Volume per atom, density and maximum atomic spin moment of crystals that contain manganese

The table lists volume per atom, density and maximum atomic spin moment for 15 crystals that contain manganese, calculated at the PBEsol level with the unnamed code.

\begin{tabular}{lrrr}
\hline
crystal & volume per atom (Å³) & density (g/cm³) & max. spin moment of an atom (μB) \\
\hline
Mn2ZnPd (P4/mmm) & 13.658 & 8.6 & 3.4 \\
MnCoNiPt (Pmm2) & 12.273 & 12.4 & 3.1 \\
MgMnCu4Si2S8 (Pm) & 18.032 & 3.7 & 4.1 \\
MnFe2Co3Ni2 (Pmmm) & 10.834 & 8.8 & 2.8 \\
Mn3GaN (Pm-3m) & 10.314 & 8.0 & 0.8 \\
Mn3Ga (Pm-3n) & 11.086 & 8.8 & 0.3 \\
Mn2GaCo4Sn (R-3m) & 12.015 & 9.2 & 2.8 \\
MnCo2MoP2 (Pmn2\_1) & 11.370 & 8.0 & 2.6 \\
MnCuO2 (I4\_122) & 10.944 & 5.7 & 3.0 \\
MnFe3Co10 (P3m1) & 10.413 & 9.2 & 2.1 \\
Mn2Cd3Te5 (R-3m) & 25.241 & 7.1 & 4.1 \\
MnCo2WP2 (Pmn2\_1) & 11.384 & 10.2 & 2.5 \\
Li2MnCl4 (Cmmm) & 19.125 & 2.6 & 4.3 \\
LiMg6MnO8 (P4/mmm) & 9.244 & 3.8 & 3.2 \\
MnCo5Ni4 (P3m1) & 10.327 & 9.4 & 1.7 \\
\hline
\end{tabular}

Where the maximum atomic spin moment is larger, the volume per atom is usually larger too. Counter to this, the volume per atom of LiMg6MnO8 (9.244 Å³) is smaller than that of Mn3Ga (11.086 Å³), although LiMg6MnO8 has the larger maximum atomic spin moment (3.2 μB against 0.3 μB).

MnCuO2 likewise departs from the trend relative to MnCo2WP2, combining a larger maximum atomic spin moment (3.0 μB vs. 2.5 μB) with a smaller volume per atom (10.944 Å³ vs. 11.384 Å³). A mean maximum atomic spin moment of 1.3 μB holds for the 3 crystals that contain gallium, compared with 3.1 μB for the others.